**Crystals of space group P3m1: elastic constant C12, elastic constant C11, lattice parameter a and Young's modulus**

This table covers 12 crystals of space group P3m1. Listed are elastic constant C12, elastic constant C11, lattice parameter a and Young's modulus, calculated at the r2SCAN+D3(BJ) level with GPAW.

```
crystal     C12 (GPa)  C11 (GPa)   a (Å)  Young's modulus (GPa)
HfPtS4             42        170  3.5790                     68
HfTiS4             31        152  3.5318                     62
AlGaInP3           53        152  3.9511                    116
ZrHfS4             29        147  3.6519                     59
HfSeS              27        139  3.6887                     63
Al4Se3S            29        105  3.6996                     48
Mg3HgSe2S2         48         81  4.1458                     46
In4Se3S            26         74  3.9761                     41
ZnCdTe2            35         70  4.4172                     48
ZnCd2Te2S          38         63  4.3187                     38
HgCdTe2            36         61  4.6050                     36
GaIn3Te4           18         61  4.2443                     35
```

The 4 crystals that contain hafnium have a mean elastic constant C11 of 152 GPa. The others average 83 GPa. Young's modulus generally follows elastic constant C11: crystals whose elastic constant C11 is higher mostly have a higher Young's modulus. An exception: Mg3HgSe2S2 has an elastic constant C11 of 81 GPa against 70 GPa for ZnCdTe2, so the higher value, but a Young's modulus of 46 GPa against 48 GPa, which is lower.